Calculated minimum direct gaps of crystals of two elements

Using HSE06 calculations run in the unnamed plane-wave code, the minimum direct gaps were determined for 9 crystals of two elements. The results are shown below. Structural relaxation had been carried out with PBEsol before the properties were calculated. The mean atomic mass listed in the table is obtained from the formula, not from the calculations.

```
crystal    structure  minimum direct gap (eV)  mean atomic mass (u)
Al2O3            R-3                    7.786                    20
Al2O3           Pbcn                    7.412                    20
MgO      zinc blende                    5.236                    20
TiO2            Pnma                    4.990                    27
MgS        NiAs type                    4.743                    28
GeO2        P4_2/mnm                    3.544                    35
GaN         wurtzite                    3.202                    42
In2O3           Pnma                    1.730                    56
TiC      zinc blende                    1.100                    30
```

At 7.786 eV, the minimum direct gap of Al2O3 (R-3) is largest among these crystals, and at 1.100 eV, that of TiC is smallest. The mean atomic mass and the minimum direct gap broadly move in opposite directions. Where the mean atomic mass is higher, the minimum direct gap is usually smaller.

The trend does not hold for every pair. For GaN the mean atomic mass is 42 u, higher than the 30 u of TiC, but the minimum direct gap of GaN is 3.202 eV, which is larger than the 1.100 eV found for TiC. Separating the table into the 6 crystals that contain oxygen and the rest gives mean values of the minimum direct gap of 5.116 eV and 3.015 eV respectively.